### Calculated elastic constant C11, transverse speed of sound, lattice parameter a and elastic constant C44 of crystals of space group Im-3m that contain germanium

The table lists 7 crystals of space group Im-3m that contain germanium with their elastic constant C11, transverse speed of sound, lattice parameter a and elastic constant C44. All values were calculated with PET-OMat-S in UPET 0.3.1.

| crystal | C11 (GPa) | transverse speed of sound (km/s) | a (Å) | C44 (GPa) |
|---|---|---|---|---|
| Ti4Ni7Ge6 | 231 | 2.78 | 7.715 | 58 |
| Ti4Pd7Ge6 | 189 | 2.15 | 8.163 | 40 |
| Zr4Ir7Ge6 | 309 | 2.70 | 8.236 | 98 |
| Hf4Ni7Ge6 | 230 | 2.27 | 7.896 | 56 |
| Hf4Pt7Ge6 | 178 | 1.01 | 8.338 | 16 |
| Ti4Ir7Ge6 | 325 | 2.62 | 8.073 | 78 |
| GaNi4Ge3 | 145 | 1.17 | 5.903 | 12 |

Of all crystals in the table, Ti4Ni7Ge6 has the highest transverse speed of sound and Hf4Pt7Ge6 the lowest. Crystals with a higher transverse speed of sound mostly have a higher elastic constant C44 as well. Ti4Ni7Ge6 and Zr4Ir7Ge6 break the tendency. With 2.78 km/s, Ti4Ni7Ge6 has a higher transverse speed of sound than Zr4Ir7Ge6, which has 2.70 km/s. Yet the elastic constant C44 of Ti4Ni7Ge6, 58 GPa, is lower than that of Zr4Ir7Ge6, 98 GPa.